The following density of states near the Fermi level and net spin moment per atom of 7 crystals that contain oxygen were calculated with GPAW 26.7.0 at the PBE level. The geometries were relaxed with PBEsol prior to these calculations. Values of mean atomic mass come from the chemical formula rather than from the calculations.

| crystal | DOS within 0.2 eV of the Fermi level (states/eV per atom) | mean atomic mass (u) | net moment per atom (μB) |
|---|---|---|---|
| CdFeO2 (P4/mmm) | 0.83 | 50 | 1.010 |
| MgCoO2 (R-3m) | 0.65 | 29 | 0.750 |
| LiNiO2 (R-3m) | 0.59 | 24 | 0.250 |
| AlRuSb2O6 (C2/m) | 0.35 | 47 | 0.055 |
| HfRuSn2O6 (Fm-3m) | 0.29 | 61 | 0.200 |
| Ba2MnFeO6 (P4/mmm) | 0.27 | 48 | 0.671 |
| TiNbPb2O6 (P4/mmm) | 0.24 | 65 | 0.000 |

The density of states near the Fermi level ranges from 0.24 states/eV per atom for TiNbPb2O6 to 0.83 states/eV per atom for CdFeO2. A higher density of states near the Fermi level generally goes with a larger net spin moment per atom across these crystals. Compare AlRuSb2O6 with Ba2MnFeO6: the density of states near the Fermi level is 0.35 states/eV per atom against 0.27 states/eV per atom, while the net spin moment per atom is 0.055 μB against 0.671 μB, so the net spin moment per atom of AlRuSb2O6 is smaller despite its higher density of states near the Fermi level.